For each of 16 crystals of space group Cm, we calculated the mean nearest-neighbour distance and minimum direct gap with PBE, using GPAW 26.7.0.

```
crystal      mean nearest-neighbour distance (Å)  minimum direct gap (eV)
Ge2Bi2Te5                                   2.88                    0.367
Ge6SnTe6Se                                  2.82                    0.445
Rb2K2Se3S3                                  2.69                    0.959
Al8Sb3As5                                   2.52                    0.667
KNaPt4Se3S3                                 2.52                    0.991
Zn3Te2S                                     2.48                    0.634
Si6GeSn                                     2.42                    0.639
CuAg2TeS3Cl                                 2.39                    0.990
CuAu2TeS3I                                  2.39                    0.761
Al4As3F3                                    2.08                    1.879
HfGePb2N4                                   2.03                    2.358
MgZn3Cd2O6                                  2.03                    0.584
YAl2In3N6                                   2.01                    0.944
HfTi2GeO8                                   1.94                    2.546
TaNbO5                                      1.87                    2.996
Y2SiGeO7                                    1.80                    4.444
```

The mean nearest-neighbour distance ranges from 1.80 Å for Y2SiGeO7 to 2.88 Å for Ge2Bi2Te5. There is a general trend for the mean nearest-neighbour distance to fall as the minimum direct gap rises, although it does not hold for every crystal. The rule does not hold for every pair. Although KNaPt4Se3S3 has the larger minimum direct gap (0.991 eV, compared with 0.584 eV for MgZn3Cd2O6), its mean nearest-neighbour distance of 2.52 Å is larger than the 2.03 Å of MgZn3Cd2O6. Rb2K2Se3S3 and YAl2In3N6 have nearly the same minimum direct gap (0.959 eV and 0.944 eV), but their mean nearest-neighbour distance differs clearly: 2.69 Å against 2.01 Å.